## Band gap on the k-point mesh and lattice parameter c of crystals of space group Ccc2 that contain oxygen

The band gap on the k-point mesh and lattice parameter c of 14 crystals of space group Ccc2 that contain oxygen were calculated with PBE+U in VASP 6.6.1, and the results are collected in the following table. A gap below 0.1 eV counts as zero.

```
crystal,gap on the k-point mesh (eV),c (Å)
SrNiBO4,1.80,5.94
MgMnBO4,2.36,5.38
CrCdBO4,1.23,5.76
CaCrBO4,1.25,5.77
CaAlFeO4,2.74,6.17
MgCoBO4,1.30,5.43
NiPbBO4,0.00,6.16
CaCoBO4,1.45,5.82
MnAlBO4,3.36,5.73
SrVBO4,1.32,6.17
SrFeBO4,3.26,6.09
CaVBO4,1.48,6.00
SrNiCO4,3.37,6.64
MgCrBO4,2.40,5.08
```

In this set of crystals, knowing the lattice parameter c tells us little about the band gap on the k-point mesh.